# Data brief: formation energy and mean nearest-neighbour distance of crystals that contain lithium

For 9 crystals that contain lithium, the formation energy and mean nearest-neighbour distance were calculated with PBEsol using GPAW. The results are tabulated below. The mean atomic mass column followed directly from each formula and was not calculated.

```json
[
  {"crystal": "SrLiTiH6 (F-43m)", "mean atomic mass (u)": 16, "formation energy (eV/atom)": -0.203, "mean nearest-neighbour distance (Å)": 1.952},
  {"crystal": "Li2ZnSiS4 (I-4)", "mean atomic mass (u)": 29, "formation energy (eV/atom)": -1.035, "mean nearest-neighbour distance (Å)": 2.236},
  {"crystal": "LiGa2AgS4 (I-42m)", "mean atomic mass (u)": 48, "formation energy (eV/atom)": -0.760, "mean nearest-neighbour distance (Å)": 2.345},
  {"crystal": "LiGaSe2 (Ima2)", "mean atomic mass (u)": 59, "formation energy (eV/atom)": -0.812, "mean nearest-neighbour distance (Å)": 2.393},
  {"crystal": "LiGaTeS (Aem2)", "mean atomic mass (u)": 59, "formation energy (eV/atom)": -0.745, "mean nearest-neighbour distance (Å)": 2.423},
  {"crystal": "Li2HgSiTeSe3 (Cc)", "mean atomic mass (u)": 76, "formation energy (eV/atom)": -0.636, "mean nearest-neighbour distance (Å)": 2.417},
  {"crystal": "Li3TaTe2Se2 (Cc)", "mean atomic mass (u)": 77, "formation energy (eV/atom)": -0.777, "mean nearest-neighbour distance (Å)": 2.519},
  {"crystal": "Cs2LiSbBr6 (P4/mmm)", "mean atomic mass (u)": 87, "formation energy (eV/atom)": -1.418, "mean nearest-neighbour distance (Å)": 2.909},
  {"crystal": "LiLa2Ag3 (R-3m)", "mean atomic mass (u)": 101, "formation energy (eV/atom)": -0.153, "mean nearest-neighbour distance (Å)": 2.925}
]
```

Crystals with a higher mean atomic mass mostly had a larger mean nearest-neighbour distance as well. Against this, Li2HgSiTeSe3 had a higher mean atomic mass than LiGaTeS (76 u and 59 u), while its mean nearest-neighbour distance was smaller (2.417 Å and 2.423 Å). LiLa2Ag3 had the largest mean nearest-neighbour distance, at 2.925 Å, and SrLiTiH6 the smallest, at 1.952 Å.